**Computed band gap and volume per atom for a set of crystals of space group R-3c**

Calculations with r2SCAN in the unnamed plane-wave code provide the band gap and volume per atom of 10 crystals of space group R-3c, which are set out in the table below.

| crystal | band gap (eV) | volume per atom (Å³) |
|---|---|---|
| MgCO3 | 5.82 | 9.277 |
| TeO3 | 1.96 | 11.539 |
| CoCO3 | 1.55 | 9.252 |
| Rh2O3 | 0.98 | 10.580 |
| Ag2Cl3 | 0.00 | 22.873 |
| Na2Cl3 | 0.00 | 24.236 |
| K2Br3 | 0.00 | 35.767 |
| Ni3C | 0.00 | 9.581 |
| TeS3 | 0.00 | 21.643 |
| TeSe3 | 0.00 | 25.130 |

Broadly speaking, the band gap falls as the volume per atom rises in this set, so that crystals with a larger volume per atom mostly show a smaller band gap. TeO3 runs against this tendency: its volume per atom of 11.539 Å³ is larger than that of Ni3C (9.581 Å³), yet its band gap, 1.96 eV, is larger than the 0.00 eV found for Ni3C. Averaging the volume per atom separately gives 10.162 Å³ for the 4 crystals that contain oxygen and 23.205 Å³ for the rest of the table. A close match in volume per atom does not guarantee a similar band gap: MgCO3 and CoCO3, with 9.277 Å³ and 9.252 Å³, have a band gap of 5.82 eV and 1.55 eV respectively. Within this set, K2Br3 has the largest volume per atom, at 35.767 Å³, whereas CoCO3 has the smallest volume per atom, at 9.252 Å³.